Crystals of space group Cmcm that contain bismuth, calculated formation energy, band gap and mean nearest-neighbour distance

For 7 crystals of space group Cmcm that contain bismuth, the formation energy, band gap and mean nearest-neighbour distance given below were calculated with r2SCAN, using VASP 6.6.1.

```
crystal  formation energy (eV/atom)  band gap (eV)  mean nearest-neighbour distance (Å)
BaBi2                         -0.76           0.00                               3.3753
CaBi2                         -0.62           0.00                               3.2665
SrBi                          -0.86           0.00                               3.4355
VBiSe4                        -0.43           0.30                               2.3431
MgBi2                         -0.02           0.00                               3.1068
SrBi2                         -0.70           0.00                               3.3262
BiPS4                         -0.30           1.52                               2.1349
```

Crystals with a larger mean nearest-neighbour distance generally have a lower formation energy. Contrary to this tendency, the formation energy of MgBi2 (-0.02 eV/atom) is higher than that of VBiSe4 (-0.43 eV/atom), even though the mean nearest-neighbour distance of MgBi2 (3.1068 Å) is larger than that of VBiSe4 (2.3431 Å).